Results for crystals of space group P-6m2: Fermi velocity and density of states near the Fermi level

For 11 crystals of space group P-6m2 I computed the Fermi velocity and density of states near the Fermi level with PBE in VASP 6.6.1. The table gives the results.

```
crystal  mean Fermi velocity (×10⁵ m/s)  DOS within 0.2 eV of the Fermi level (states/eV per atom)
Ru3Mo                               4.6                                                        1.0
RuMoN2                              3.2                                                        0.8
Ti2IN                               2.2                                                        0.8
CuRu3                               5.0                                                        0.8
LaGePb                              5.3                                                        0.6
LaGaIn                              4.9                                                        0.6
VWN2                                4.3                                                        0.5
SrAlGe                              6.0                                                        0.4
HfWC2                               7.0                                                        0.3
MnBC                                4.7                                                        0.3
SiBC                               12.6                                                        0.2
```

Of all entries, Ru3Mo shows the highest density of states near the Fermi level, at 1.0 states/eV per atom, while the lowest density of states near the Fermi level belongs to SiBC, at 0.2 states/eV per atom. Broadly, the Fermi velocity falls as the density of states near the Fermi level rises across the table, though not in every case. One exception is CuRu3: its density of states near the Fermi level is higher than that of VWN2 (0.8 states/eV per atom against 0.5 states/eV per atom), yet its Fermi velocity is higher (5.0 ×10⁵ m/s against 4.3 ×10⁵ m/s). Split by whether they contain carbon, the crystals give mean densities of states near the Fermi level of 0.3 states/eV per atom (the 3 that do) and 0.7 states/eV per atom (the rest).